Table of formation energy, volume per atom and minimum direct gap: crystals of space group C2

For 10 crystals of space group C2, formation energy, volume per atom and minimum direct gap were calculated with r2SCAN in VASP 6.6.1, and the table gives the results.

```
crystal       formation energy (eV/atom)  volume per atom (Å³)  minimum direct gap (eV)
Li2TaNbO6                         -2.853                11.893                    4.256
SnSiO4                            -2.219                17.651                    3.670
Si3Ge3N8                          -0.687                10.393                    3.629
Al2B3As5                          -0.160                17.061                    1.937
Si3Sn3N8                          -0.461                12.093                    1.908
Al3GaRu2                          -0.701                13.762                    1.218
Si11Ge                             0.003                20.306                    0.883
AlGa3Ag4Te8                       -0.366                30.658                    0.875
In5As3P2                          -0.382                27.332                    0.452
ZnCu2GeSe2S2                      -0.500                20.073                    0.440
```

Volume per atom and minimum direct gap tend to move in opposite directions in this table. SnSiO4 and Si3Sn3N8 go against this tendency. The volume per atom of SnSiO4 is 17.651 Å³ and that of Si3Sn3N8 is 12.093 Å³, but the minimum direct gap of SnSiO4, 3.670 eV, is larger than that of Si3Sn3N8, 1.908 eV. Minimum direct gap values of 0.875 eV for AlGa3Ag4Te8 and 0.440 eV for ZnCu2GeSe2S2 give another exception: the minimum direct gap of AlGa3Ag4Te8 is larger, although its volume per atom is larger (30.658 Å³ against 20.073 Å³). The largest volume per atom is that of AlGa3Ag4Te8, at 30.658 Å³, and the smallest is that of Si3Ge3N8, at 10.393 Å³.

Some of these crystals exist only on paper, and calculations like these do not tell whether all of them can be made.